Crystals that contain germanium: bulk modulus, band gap and minimum optical phonon frequency

Here are the bulk modulus, band gap and minimum optical phonon frequency for 8 crystals that contain germanium. All values were calculated with PBEsol, using VASP.

```
crystal               bulk modulus (GPa)  band gap (eV)  min. optical phonon at Γ (cm⁻¹)
HfGeO4 (P4/nbm)                    245.6            4.0                           125.42
SiGe2SnO8 (C2/m)                   229.2            1.8                           155.32
TiGeO4 (Cmmm)                      226.8            1.2                           111.04
Ta6SiGe (Pm-3)                     209.5            0.0                            30.10
Mg2TiGeO6 (C2/m)                   175.6            2.2                           −90.71
Ni2SiGe (Pmn2_1)                   167.9            0.0                           125.82
GeSb2Te2Se2 (R-3m)                  57.0            0.0                            32.64
Ca2Ge (antifluorite)                37.5            0.5                           159.95
```

In this table, the bulk modulus and the minimum optical phonon frequency are not related in any clear way. A negative entry in the phonon frequencies is not an error. It marks an imaginary frequency, which means this form of the structure is not stable.